The table below lists the effective hole mass, minimum direct gap and effective electron mass I have calculated so far for 8 single layers, using LDA in CP2K 2026.2. All structures were relaxed beforehand with r2SCAN+D3(BJ), and I kept them fixed for the calculations reported here.

| crystal | hole mass (mₑ) | minimum direct gap (eV) | electron mass (mₑ) |
|---|---|---|---|
| Bi3SbTe6 | 0.440 | 1.074 | 0.1 |
| Ga2TeSe | 0.186 | 1.175 | 0.1 |
| Bi2Te3 | 0.483 | 1.224 | 0.1 |
| MoTeS | 2.942 | 1.452 | 0.7 |
| Mo2TeS3 | 2.150 | 1.545 | 0.5 |
| GeP | 1.514 | 1.848 | 0.3 |
| Ga4Se3S | 2.902 | 2.033 | 0.2 |
| PbI2 | 1.117 | 2.753 | 0.3 |

On the whole, a larger effective electron mass is mostly found in the crystals whose effective hole mass is larger. I note an exception in Ga4Se3S compared with GeP: its effective hole mass is larger (2.902 mₑ versus 1.514 mₑ), while its effective electron mass is smaller (0.2 mₑ versus 0.3 mₑ).

MoTeS and Ga4Se3S have nearly the same effective hole mass (2.942 mₑ and 2.902 mₑ), yet their effective electron mass differs clearly, at 0.7 mₑ against 0.2 mₑ. Averaged over the 3 crystals that contain sulfur, the effective electron mass is 0.5 mₑ. For the rest it is 0.2 mₑ.